## Computed density and mean nearest-neighbour distance of crystals that contain cobalt

In this experiment 13 crystals that contain cobalt were calculated with TM in VASP 6.6.1, and their density and mean nearest-neighbour distance are set out below.

\begin{tabular}{lrrr}
\hline
crystal & structure & density (g/cm³) & mean nearest-neighbour distance (Å) \\
\hline
NbCo2Ag & Heusler & 9.912 & 2.5881 \\
NbAlCo2 & Heusler & 7.647 & 2.5595 \\
Fe2CoSn & F-43m & 9.326 & 2.5576 \\
TiAl2Co & P4/mmm & 4.944 & 2.5354 \\
TaNbCo4 & F-43m & 11.448 & 2.4882 \\
TaNbCo4 & Pmma & 11.449 & 2.4836 \\
MnAlCo2 & Heusler & 7.423 & 2.4392 \\
CoNi & CsCl type & 9.130 & 2.4041 \\
Zn2CdCo6Si3 & Cmmm & 8.312 & 2.3764 \\
ZnCo2Si & P4/mmm & 8.140 & 2.3717 \\
CoPtSi & half-Heusler & 11.586 & 2.3592 \\
TaCo2Si2 & I4/mmm & 9.507 & 2.3155 \\
CoPdO2 & R-3m & 7.956 & 1.9261 \\
\hline
\end{tabular}

As far as this table goes, the density does not follow the mean nearest-neighbour distance in any clear way. With nearly equal mean nearest-neighbour distance, 2.3717 Å for ZnCo2Si and 2.3592 Å for CoPtSi, the two crystals differ clearly in density: 8.140 g/cm³ against 11.586 g/cm³. The mean nearest-neighbour distance ranges from 1.9261 Å for CoPdO2 to 2.5881 Å for NbCo2Ag.